## Minimum optical phonon frequency, minimum direct gap, volume per atom and maximum zone-centre phonon frequency without LO shift of crystals of three elements

The table below lists the minimum optical phonon frequency, minimum direct gap, volume per atom and maximum zone-centre phonon frequency without LO shift of 10 crystals of three elements, which I calculated with r2SCAN in the unnamed plane-wave code.

```
crystal	min. optical phonon at Γ (cm⁻¹)	minimum direct gap (eV)	volume per atom (Å³)	max. phonon at Γ, no LO shift (cm⁻¹)
Li2GeO3 (Cmc2_1)	155.4	4.580	10.56	810
SrCd2Sb2 (P-3m1)	44.8	0.394	30.80	136
Ba5SeS4 (C2/m)	59.9	2.632	33.85	214
Zn3CdSe4 (P3m1)	33.8	1.414	24.19	236
ScAlN2 (C2/m)	180.3	1.610	9.94	784
MgGeAs2 (I-42d)	76.9	1.215	24.66	293
Ga2InP3 (I-4m2)	77.3	1.617	21.99	364
SrPb3O4 (I4mm)	58.0	2.557	20.48	484
B2AsN (P-4m2)	326.3	0.168	9.54	862
TiSn3O8 (Immm)	104.6	2.554	11.68	772
```

I see no clear relation between maximum zone-centre phonon frequency without LO shift and minimum direct gap in this table. Crystals that contain oxygen (3 of them) average 3.230 eV in minimum direct gap, while the remaining ones average 1.293 eV. Li2GeO3 has the largest minimum direct gap in the table, at 4.580 eV, and B2AsN the smallest minimum direct gap, at 0.168 eV.